Films with (110) faces: net spin moment per atom, mean nearest-neighbour distance and work function

The numbers below are calculated, not measured: net spin moment per atom, mean nearest-neighbour distance and work function for 6 films with (110) faces, obtained with PBE in GPAW.

| crystal | crystal structure | film | net moment per atom (μB) | mean nearest-neighbour distance (Å) | work function (eV) |
|---|---|---|---|---|---|
| MnPtSb(110) | – | 11 Å, Mn at the surface | 1.349 | 2.64 | 4.55 |
| AlFe3(110) | Fm-3m | 6.1 Å | 1.730 | 2.46 | 4.69 |
| MnAlNiPd(110) | P4mm | 6.3 Å | 1.044 | 2.49 | 4.56 |
| CoCu2Ag(110) | P4/mmm | 5.7 Å | 0.443 | 2.53 | 4.43 |
| MnGa(110) | P4/mmm | 11.5 Å | 1.377 | 2.63 | 4.55 |
| Fe2NiRu(110) | – | 8 Å, Ni at the surface | 1.932 | 2.48 | 4.61 |

On the whole, mean nearest-neighbour distance and work function move in opposite directions here. Where the mean nearest-neighbour distance is larger, the work function is usually smaller. For MnPtSb(110) and CoCu2Ag(110), the mean nearest-neighbour distance is 2.64 Å and 2.53 Å, and the work function is 4.55 eV and 4.43 eV. Here the crystal with the larger mean nearest-neighbour distance has the larger work function, against the tendency. The work function ranges from 4.43 eV for CoCu2Ag(110) up to 4.69 eV for AlFe3(110).